**Calculated volume per atom and elastic constant C44 of crystals of space group P4/mmm**

The table lists the volume per atom and elastic constant C44 of 6 crystals of space group P4/mmm, calculated with optPBE-vdW in VASP 6.6.1.

| crystal | volume per atom (Å³) | C44 (GPa) |
|---|---|---|
| MnIn2 | 21.796 | 28.40 |
| InAg2Au | 19.282 | 22.48 |
| InAuPd2 | 17.345 | 65.04 |
| MnGa2 | 16.223 | 59.49 |
| MnAl2 | 16.124 | 68.35 |
| InNi2Au | 15.078 | 76.06 |

Highest value of elastic constant C44: InNi2Au, 76.06 GPa. Lowest value: InAg2Au, 22.48 GPa. Crystals with a larger volume per atom mostly have a lower elastic constant C44. Compare MnIn2 with InAg2Au: the volume per atom is 21.796 Å³ and 19.282 Å³, so MnIn2 has the larger volume per atom. The elastic constant C44 of MnIn2 (28.40 GPa) is nevertheless higher than that of InAg2Au (22.48 GPa). The elastic constant C44 decreases at every step along MnAl2 68.35 GPa, MnGa2 59.49 GPa, MnIn2 28.40 GPa, where only one element changes down a group.